Crystals of two elements and their calculated minimum direct gaps

For 10 crystals of two elements we calculated the minimum direct gaps with LDA in Elk, and the table collects the results. We took the structures as relaxed with PBE+D3(BJ) and did not relax them again. The mean atomic mass is not a calculated result. It follows directly from the formula.

\begin{tabular}{lrr}
\hline
crystal & minimum direct gap (eV) & mean atomic mass (u) \\
\hline
HgSe (P3\_221) & 0.6 & 139.8 \\
GaSe (P-6m2) & 0.5 & 74.3 \\
WO2 (R3m) & 1.5 & 71.9 \\
BeCl2 (CdI2 type) & 6.1 & 26.6 \\
CdCl2 (R-3m) & 3.3 & 61.1 \\
CdS (wurtzite) & 0.9 & 72.2 \\
GeC (R-3m) & 0.9 & 42.3 \\
SiC (P6\_3/mmc) & 1.5 & 20.0 \\
ZrS2 (CdI2 type) & 1.3 & 51.8 \\
CdSe (P3\_221) & 0.5 & 95.7 \\
\hline
\end{tabular}

If you sort by minimum direct gap, the mean atomic mass tends to drop as you go along. It is a tendency, not a strict rule. WO2 and GeC go against the trend. WO2 has the larger minimum direct gap of the two (1.5 eV versus 0.9 eV), but its mean atomic mass of 71.9 u is higher than the 42.3 u we get for GeC. For the 3 crystals that contain selenium, the minimum direct gap averages 0.5 eV, compared with 2.2 eV for the remaining ones.